Table of minimum direct gap, density and mean nearest-neighbour distance for crystals that contain barium

This table collects calculated minimum direct gap, density and mean nearest-neighbour distance for 12 crystals that contain barium. The method throughout is PBE, and the program is VASP.

| crystal | structure | minimum direct gap (eV) | density (g/cm³) | mean nearest-neighbour distance (Å) |
|---|---|---|---|---|
| Ba2MgF6 | P-3m1 | 5.55 | 4.403 | 2.37 |
| BaSr2MgSi2O8 | P-3m1 | 4.90 | 4.559 | 1.87 |
| BaCaHf2O6 | I-42m | 4.08 | 7.498 | 2.20 |
| BaSrHfSnO6 | I-4 | 3.77 | 7.205 | 2.21 |
| Ba3Ta2CdO9 | P-3m1 | 3.62 | 7.583 | 2.20 |
| BaCaLaAsO6 | F-43m | 3.50 | 5.477 | 2.14 |
| BaZr2GeO6 | Pmm2 | 3.44 | 5.435 | 2.14 |
| BaZr2SnO6 | Pmm2 | 3.07 | 5.869 | 2.17 |
| Ba3Nb2PbO9 | P-3m1 | 2.36 | 6.401 | 2.19 |
| BaSnS2 | P2_1/c | 1.70 | 4.382 | 2.74 |
| BaYbPCl | R3m | 1.38 | 5.161 | 3.00 |
| Ba2YNbO6 | P4/mmm | 0.24 | 5.904 | 2.23 |

Knowing the density of a crystal here tells one little about its mean nearest-neighbour distance. Averaged over the 9 crystals that contain oxygen, the density is 6.215 g/cm³, compared with 4.649 g/cm³ for the rest.